The table below collects the shear modulus, transverse speed of sound and formation energy for 12 crystals that contain aluminium, computed with PBE in the unnamed code. Keep in mind that the mean atomic mass is not an output of the calculations, because the formula fixes it.

| crystal | structure | shear modulus (GPa) | mean atomic mass (u) | transverse speed of sound (km/s) | formation energy (eV/atom) |
|---|---|---|---|---|---|
| YSc4AlN6 | C2/m | 134.3 | 31.6 | 5.45 | -1.6309 |
| Al2Ga3InN6 | C2/m | 118.2 | 38.5 | 4.28 | -0.2391 |
| AlBiO3 | cubic perovskite | 114.8 | 56.8 | 3.65 | -1.9773 |
| Al2Ga3InN6 | Cm | 95.4 | 38.5 | 4.24 | -0.6163 |
| Al6CoNi3Ru2 | Cmmm | 92.9 | 49.9 | 3.75 | -0.6593 |
| GaAlP2 | Pmn2_1 | 49.0 | 39.7 | 3.94 | -0.5333 |
| AlGaAsN | P222_1 | 47.1 | 46.4 | 3.18 | -0.3203 |
| AlGa4InAs6 | C222 | 37.1 | 72.5 | 2.75 | -0.3454 |
| AlIn2AsP2 | P3m1 | 32.5 | 65.6 | 2.76 | -0.3253 |
| Al2Ga2Sb3As | Pm | 30.9 | 79.2 | 2.58 | -0.2074 |
| Al3GaIn2Sb6 | P3m1 | 24.0 | 92.6 | 2.24 | -0.1253 |
| K2NaAlAs2 | Ibam | 14.4 | 46.3 | 2.29 | -0.5778 |

Of all the crystals here, YSc4AlN6 gives the highest shear modulus, 134.3 GPa, and K2NaAlAs2 the lowest shear modulus, 14.4 GPa. On the whole, shear modulus and transverse speed of sound go up together, in the sense that crystals whose shear modulus is higher mostly have a higher transverse speed of sound. One exception is AlBiO3 against GaAlP2: AlBiO3 has the higher shear modulus (114.8 GPa against 49.0 GPa), yet its transverse speed of sound is lower, 3.65 km/s against 3.94 km/s. Split the table into the 5 crystals that contain arsenic and the others, and the mean shear modulus is 32.4 GPa for the first group and 89.8 GPa for the second.

Some of these crystals exist only on paper, and calculations of this kind cannot tell whether all of them can be made.